We report here the density of states near the Fermi level and work function of 8 films with (001) faces, each calculated with r2SCAN in the unnamed plane-wave code.

```
crystal,crystal structure,film,DOS within 0.2 eV of the Fermi level (states/eV per atom),work function (eV)
Pd2Pt(001),I4/mmm,17.8 Å,1.856,5.02
La(001),fcc,7.7 Å,1.325,2.73
PaC2(001),I4/mmm,15.2 Å,0.930,4.39
Ir(001),fcc,11.5 Å,0.892,5.64
Ni3Sn2(001),Pnma,16.4 Å,0.621,4.71
PdSi(001),–,"12 Å, Si at the surface",0.380,4.66
NbC(001),rock salt,11.2 Å,0.348,3.60
AlCu(001),–,"13 Å, Cu at the surface",0.227,4.62
```

For these crystals, knowing the work function gives little indication of the density of states near the Fermi level. Pd2Pt(001) shows the highest density of states near the Fermi level in the set, 1.856 states/eV per atom, and AlCu(001) the lowest, 0.227 states/eV per atom.